Calculated defect formation energy and density of states near the Fermi level of lanthanum vacancies

We calculated the defect formation energy and density of states near the Fermi level of 9 lanthanum vacancies with r2SCAN. The runs were done in VASP. The table shows the results.

```
crystal    crystal structure                        defect  defect formation energy (eV)  DOS within 0.4 eV of the Fermi level (states/eV per atom)
LaB6                   Pm-3m  La vacancy, cell of 27 atoms                           0.0                                                      0.057
LaH2                fluorite  La vacancy, cell of 47 atoms                           1.2                                                      0.284
LaRhSi3                 I4mm  La vacancy, cell of 24 atoms                           4.7                                                      0.329
LaYAl6                 P-6m2  La vacancy, cell of 47 atoms                           3.8                                                      0.359
LaAgSb2               P4/nmm  La vacancy, cell of 31 atoms                           5.4                                                      0.440
LaSe               rock salt  La vacancy, cell of 31 atoms                          -2.5                                                      0.534
LaNi2Si                 R-3m  La vacancy, cell of 31 atoms                           3.5                                                      0.648
La3Pt3Bi4              I-43d  La vacancy, cell of 39 atoms                           4.8                                                      0.758
La                       fcc  La vacancy, cell of 35 atoms                           1.4                                                      1.576
```

The defect formation energy is highest for the La vacancy in LaAgSb2 (5.4 eV) and lowest for the La vacancy in LaSe (-2.5 eV). The defect formation energy and the density of states near the Fermi level show no clear relation in this table. The defects are neutral. Their energies are for atoms exchanged with the pure elements.